Computed defect formation energy and maximum shift of a host atom of selected point defects in crystals that contain bismuth

This table lists the defect formation energy and maximum shift of a host atom of 9 point defects in crystals that contain bismuth, calculated with r2SCAN in VASP.

```
crystal      crystal structure                                                              defect  defect formation energy (eV)  max. shift of a host atom (Å)
AlPd6BBi                   P-6                                    B interstitial, cell of 28 atoms                          0.42                            0.9
BiSbTe2Se                    –  Se-on-Sb antisite (next to 1 Se and 5 Te), sheet, cell of 20 atoms                          1.12                            0.8
BiSbO4                    Cmmm                           O vacancy (2-fold site), cell of 23 atoms                          2.78                            0.5
Ca2Mg4Bi3As               P3m1                          Bi vacancy (site 3 of 3), cell of 29 atoms                          3.26                            0.3
Bi2S2O                       –                                  O vacancy, sheet, cell of 19 atoms                          3.71                            0.3
YPtBi             half-Heusler                                   Bi interstitial, cell of 25 atoms                          4.37                            0.2
KMgBi                   P4/nmm                                        Mg vacancy, cell of 23 atoms                          2.26                            0.1
Nb3Bi                    Pm-3n                                        Nb vacancy, cell of 31 atoms                          2.05                            0.1
La4BiSb3                 Pm-3m                                 Bi-on-Sb antisite, cell of 32 atoms                          0.43                            0.0
```

These data do not suggest a clear dependence of the defect formation energy on the maximum shift of a host atom.

Defect energies are given for neutral defects, with atoms exchanged with the pure elements.